The following table presents calculated values of the maximum atomic spin moment and maximum gap near the Fermi level for 8 antimony-doped crystals. The calculations were performed in GPAW with HSE06@PBE. The crystal structures used in these calculations had previously been relaxed with PBE.

| crystal | crystal structure | defect | max. spin moment of an atom (μB) | max. gap near the Fermi level (eV) |
|---|---|---|---|---|
| GeO2 | C2 | Sb-doped, cell of 24 atoms | 0.186 | 2.0 |
| Zn6TeS5 | P3m1 | Sb-doped, cell of 36 atoms | 0.261 | 1.0 |
| SiO2 | P4_12_12 | Sb-doped, cell of 24 atoms | 0.186 | 3.3 |
| Si2N2O | Cmc2_1 | Sb-doped, cell of 30 atoms | 0.191 | 2.3 |
| Si3N4 | P31c | Sb-doped, cell of 28 atoms | 0.196 | 2.0 |
| Cs2Na2TeS | P4mm | Sb-doped, cell of 24 atoms | 0.247 | 1.2 |
| Si2GeN4 | P1 | Sb-doped, cell of 28 atoms | 0.184 | 2.4 |
| La2PbS4 | I-42d | Sb-doped, cell of 28 atoms | 0.247 | 1.6 |

In most cases, a larger maximum gap near the Fermi level is accompanied by a smaller maximum atomic spin moment. The tendency does not hold for Sb-doped Si2N2O and Sb-doped GeO2. The maximum gap near the Fermi level is 2.3 eV for Sb-doped Si2N2O and 2.0 eV for Sb-doped GeO2, but the maximum atomic spin moment of Sb-doped Si2N2O, 0.191 μB, is larger than the 0.186 μB of Sb-doped GeO2. A mean maximum atomic spin moment of 0.252 μB is found for the 3 crystals that contain sulfur, compared with 0.189 μB for the rest of the table.